### Crystals that contain germanium, calculated mean nearest-neighbour distance and minimum direct gap

Calculated mean nearest-neighbour distance and minimum direct gap for 9 crystals that contain germanium. Method r2SCAN, program VASP. The mean atomic mass needs no calculation and is given from the formula.

| crystal | mean nearest-neighbour distance (Å) | minimum direct gap (eV) | mean atomic mass (u) |
|---|---|---|---|
| SiGe3O8 (P2) | 1.821 | 3.418 | 31.2 |
| ZrHfGe2O6 (P4/mmm) | 2.204 | 1.749 | 51.1 |
| WGeO5 (Pm) | 1.844 | 1.656 | 48.1 |
| WSiGeO6 (P2) | 1.689 | 1.467 | 42.3 |
| Ge3PbO8 (Immm) | 1.912 | 1.109 | 46.1 |
| RbGeI3 (R3m) | 3.009 | 1.029 | 107.8 |
| Ru2Ge3 (P-4c2) | 2.413 | 0.460 | 84.0 |
| SiGe3 (P2_1/m) | 2.412 | 0.252 | 61.5 |
| Ge4TeS3 (R-3m) | 2.747 | 0.151 | 64.3 |

RbGeI3 has the largest mean nearest-neighbour distance in the table, 3.009 Å. WSiGeO6 has the smallest, 1.689 Å. Crystals with a larger mean nearest-neighbour distance mostly have a higher mean atomic mass as well. Exception: SiGe3O8 has the larger mean nearest-neighbour distance (1.821 Å vs 1.689 Å for WSiGeO6), but its mean atomic mass is lower (31.2 u vs 42.3 u).